## Mean nearest-neighbour distance and density of crystals of four elements

Calculated values only: mean nearest-neighbour distance and density of 14 crystals of four elements, obtained with the unnamed code at the r2SCAN level. Unlike the other columns, the mean atomic mass needs no calculation, only the formula.

| crystal | structure | mean nearest-neighbour distance (Å) | mean atomic mass (u) | density (g/cm³) |
|---|---|---|---|---|
| LiLaTiO4 | P4/nmm | 2.03 | 36.8 | 4.98 |
| SrSc2TiO6 | R32 | 1.96 | 32.1 | 4.24 |
| ZrTaIr2Si2 | Pmn2_1 | 2.52 | 118.8 | 12.89 |
| KTi2AlO6 | P4/mmm | 2.03 | 25.8 | 3.83 |
| LaScAl2O6 | P-3m1 | 1.93 | 33.4 | 4.68 |
| MnFe2Ni6Pt3 | Pmm2 | 2.57 | 92.0 | 12.37 |
| SrGaSiH | P3m1 | 2.10 | 46.6 | 4.13 |
| Zr2SiGeO8 | I-4m2 | 1.76 | 34.3 | 5.00 |
| Ti2RuC2N | P-3m1 | 2.13 | 39.1 | 6.61 |
| WMoSiB | P3m1 | 2.33 | 79.7 | 10.20 |
| ZrZn2AuPd4 | R-3m | 2.69 | 105.6 | 11.12 |
| ZnHg3Te2Se2 | Cm | 2.63 | 135.0 | 7.33 |
| HfTiSbP | P-3m1 | 2.59 | 94.8 | 8.16 |
| SrLi2Ta2S7 | I4/mmm | 2.48 | 57.3 | 4.68 |

The mean nearest-neighbour distance mostly follows the mean atomic mass: the higher the one, the larger the other, with some exceptions. Compare Zr2SiGeO8 with KTi2AlO6. The mean atomic mass of Zr2SiGeO8 is 34.3 u, that of KTi2AlO6 25.8 u, and yet the mean nearest-neighbour distance of Zr2SiGeO8 (1.76 Å) is smaller than that of KTi2AlO6 (2.03 Å).

Here too the tendency breaks down. With 118.8 u, ZrTaIr2Si2 has a higher mean atomic mass than HfTiSbP (94.8 u). Its mean nearest-neighbour distance of 2.52 Å is nonetheless smaller than the 2.59 Å found for HfTiSbP. Between Zr2SiGeO8 (1.76 Å) and ZrZn2AuPd4 (2.69 Å) lies the whole spread of mean nearest-neighbour distance in this table.